Substitution energy and maximum atomic spin moment, calculated for point defects in crystals that contain indium

This table holds calculated substitution energy and maximum atomic spin moment for 7 point defects in crystals that contain indium. The method was PBE, and the program was VASP.

```
crystal     crystal structure                      defect  substitution energy (eV)  max. spin moment of an atom (μB)
GaInO3               P6_3/mmc   N-doped, cell of 30 atoms                       4.1                               0.6
GaInCu2O4               P-3m1  Hg-doped, cell of 32 atoms                       4.1                               0.1
ScGaIn2O6                  R3  Cd-doped, cell of 40 atoms                       3.6                               0.1
CrInH2O4                   Pm  Hg-doped, cell of 32 atoms                       3.5                               2.7
Zn2Al3InO8                 Cm  Cu-doped, cell of 28 atoms                       2.5                               0.6
CuInS2               P6_3/mmc  Ni-doped, cell of 32 atoms                       1.0                               0.8
In2FeS4                spinel  Cr-doped, cell of 28 atoms                       0.1                               3.4
```

For the 3 crystals that contain gallium, the substitution energy averages 3.9 eV. The remaining crystals average 1.8 eV. Crystals with a larger maximum atomic spin moment mostly have a lower substitution energy. An exception is N-doped GaInO3. Its maximum atomic spin moment, 0.6 μB, is larger than that of Cd-doped ScGaIn2O6, 0.1 μB, but its substitution energy, 4.1 eV, is higher than the 3.6 eV of Cd-doped ScGaIn2O6.